## Comparison of crystals of two elements by minimum direct gaps

The table lists the minimum direct gaps of 10 crystals of two elements, calculated with MS2 in VASP 6.6.1. Structural relaxation preceded these calculations and used r2SCAN. The mean atomic mass requires no calculation, since the formula alone fixes it.

| crystal | mean atomic mass (u) | minimum direct gap (eV) |
|---|---|---|
| ZnSe (wurtzite) | 72 | 1.707 |
| AlN (P6_3/mmc) | 20 | 3.766 |
| SnS2 (I-42d) | 61 | 2.432 |
| SiO2 (P4_12_12) | 20 | 6.088 |
| Si7Sn (Amm2) | 39 | 0.704 |
| RbCl (rock salt) | 60 | 5.584 |
| SiO2 (P3_221) | 20 | 6.620 |
| Sr2Si (Pnma) | 68 | 0.647 |
| NiF2 (rutile) | 32 | 3.065 |
| Sr2Ge (Pnma) | 83 | 0.554 |

Crystals with a higher mean atomic mass tend to have a smaller minimum direct gap. The trend does not hold for SnS2 relative to Si7Sn. The mean atomic mass is higher for SnS2 (61 u) than for Si7Sn (39 u), while the minimum direct gap is larger for SnS2 (2.432 eV) than for Si7Sn (0.704 eV). SiO2 (P3_221) has the largest minimum direct gap in the table, at 6.620 eV, and Sr2Ge the smallest, at 0.554 eV.